### Films that contain gallium: band gap, ionisation energy and electron affinity

The table lists the band gap, ionisation energy and electron affinity of 12 films that contain gallium, calculated with LDA in SIESTA. Structure relaxation was done separately, with PBE, before these calculations.

\begin{tabular}{lrrrrr}
\hline
crystal & crystal structure & film & band gap (eV) & ionisation energy (eV) & electron affinity (eV) \\
\hline
AlGa2As3(11-20) & P3m1 & 6.1 Å & 0.34 & 5.261 & 4.920 \\
GaInAs2(11-20) & R3m & 6.3 Å & 0.44 & 5.157 & 4.716 \\
CaGaGeH(11-20) & P3m1 & 10.4 Å & 0.51 & 4.259 & 3.751 \\
Ga3SbAs2(010) & Imm2 & 12.6 Å & 0.52 & 4.749 & 4.232 \\
GaIn2N3(100) & Cmc2\_1 & 10.4 Å & 0.54 & 5.425 & 4.883 \\
AlGa2Sb3(100) & Imm2 & 8.8 Å & 0.73 & 4.737 & 4.008 \\
GaAlAs2(100) & P-4m2 & 14.3 Å & 0.83 & 5.185 & 4.354 \\
Al2GaAs3(100) & Imm2 & 8.1 Å & 1.14 & 5.330 & 4.190 \\
GaAlN2(11-20) & R3m & 4.7 Å & 1.30 & 5.585 & 4.289 \\
GaN(110) & zinc blende & 11.3 Å & 1.46 & 5.992 & 4.534 \\
Ga2Ge2O7(001) & C2/c & 13.9 Å & 2.49 & 7.578 & 5.085 \\
AlGaO3(100) & C2/m & 11.8 Å & 2.83 & 7.201 & 4.368 \\
\hline
\end{tabular}

Ga2Ge2O7(001) marks the upper end of the ionisation energy range with 7.578 eV, and CaGaGeH(11-20) the lower end with 4.259 eV. Across the table, band gap and ionisation energy largely rise together. AlGa2Sb3(100) has a larger band gap than AlGa2As3(11-20), 0.73 eV against 0.34 eV, but a lower ionisation energy, 4.737 eV against 5.261 eV. This runs against the trend. GaAlAs2(100) and GaIn2N3(100) also depart from the trend. The band gap of GaAlAs2(100) is larger, 0.83 eV compared with 0.54 eV, but its ionisation energy of 5.185 eV is lower than the 5.425 eV of GaIn2N3(100).